### Calculated density of states near the Fermi level and work function of sheets that contain sulfur

The table below lists the density of states near the Fermi level and work function of 8 sheets that contain sulfur, all calculated with r2SCAN+rVV10 in VASP. These calculations start from structures relaxed with r2SCAN+D3(BJ), not with the method used for the properties themselves.

```
crystal,form,DOS within 0.2 eV of the Fermi level (states/eV per atom),work function (eV)
TaS2,"turned 180°, S over S",0.504,5.15
HfTaTe2S2,3 layers,0.474,4.70
NbMoS4,single layer,0.452,6.19
VWS4,2 layers,0.440,6.04
VWMoS6,2 layers,0.372,5.96
TaWMo2S8,2 layers,0.258,5.94
SnTeS,4 layers,0.243,5.06
TaNbPdS6,2 layers,0.125,5.71
```

The density of states near the Fermi level ranges from 0.125 states/eV per atom for TaNbPdS6 to 0.504 states/eV per atom for TaS2. The work function does not follow the density of states near the Fermi level in any recognisable way here.